For 15 crystals of three elements, the formation energy, net spin moment per atom and volume per atom were calculated with PBE+U using VASP, and the results are collected in the table below. The mean atomic mass is not a calculated result but follows directly from the chemical formula.

```
crystal    structure  mean atomic mass (u)  formation energy (eV/atom)  net moment per atom (μB)  volume per atom (Å³)
KCrF4          Fd-3m                    28                       −2.73                       0.5                  13.3
GdNi9Si2    I4_1/amd                    62                       −0.47                       0.6                  12.3
CrGeO3           P-1                    35                       −2.02                       0.0                  10.9
MgV7O12           P1                    29                       −2.45                       0.1                  10.8
LiFe3F7         C2/c                    28                       −2.60                       0.0                  12.5
NbCo5O8         R-3m                    37                       −1.73                       0.1                  11.2
NiBF5           P4/n                    23                       −2.79                       0.0                  11.5
EuGa2Ni3      P6/mmm                    78                       −0.41                       1.2                  15.8
MnAl2F9         Cmcm                    23                       −3.48                       0.3                  13.6
EuNi9Si4      I4/mcm                    57                       −0.52                       0.5                  12.5
Cr3BiF12       Im-3m                    37                       −2.91                       0.2                  16.9
Mn2Tc2O7    I4_1/amd                    38                       −1.92                       0.0                  11.7
Gd2Lu3Si3   P6_3/mcm                   115                       −0.64                       1.9                  24.0
CrAg4F7        F-43m                    51                       −1.80                       0.2                  18.8
LiMn2F6         P321                    26                       −2.95                       1.0                  11.9
```

The formation energy ranges from −3.48 eV/atom for MnAl2F9 up to −0.41 eV/atom for EuGa2Ni3. There is a general tendency for the mean atomic mass to be higher where the formation energy is higher, although the pattern is not strict. An exception is LiFe3F7 compared with Cr3BiF12: although the formation energy of LiFe3F7 is higher (−2.60 eV/atom against −2.91 eV/atom), its mean atomic mass is lower (28 u against 37 u). Among the crystals that contain silicon, 3 in all, the mean formation energy comes to −0.54 eV/atom, whereas the other entries give a mean of −2.32 eV/atom.